Gathered in the table are 10 crystals of two elements, together with their band gaps as calculated with VASP 6.6.1 using G0W0@PBE. The geometries entering these calculations stem from an earlier relaxation with PBEsol. The column of mean atomic masses derives from the formulas and not from the calculations.

```
crystal               band gap (eV)  mean atomic mass (u)
HfO2 (P2_1/c)                 5.619                  70.2
Na3P (Fm-3m)                  1.340                  25.0
GeS2 (I-42d)                  3.734                  45.6
SiO2 (P4_12_12)               8.707                  20.0
TiO2 (P6_222)                 5.641                  26.6
SnS (wurtzite)                0.912                  75.4
Rb2Se (antifluorite)          3.420                  83.3
InF3 (R-3c)                   7.434                  43.0
OsSe2 (Pnnm)                  0.279                 116.1
CuI (zinc blende)             2.144                  95.2
```

On the whole, the mean atomic mass and the band gap move in opposite directions: where the mean atomic mass is higher, the band gap is usually smaller. One pair that goes against it is HfO2 and Na3P. Although HfO2 has the higher mean atomic mass, 70.2 u compared with 25.0 u, its band gap of 5.619 eV is larger than the 1.340 eV of Na3P. Those 3 crystals in the table that contain oxygen show a mean band gap of 6.656 eV, the rest one of 2.752 eV.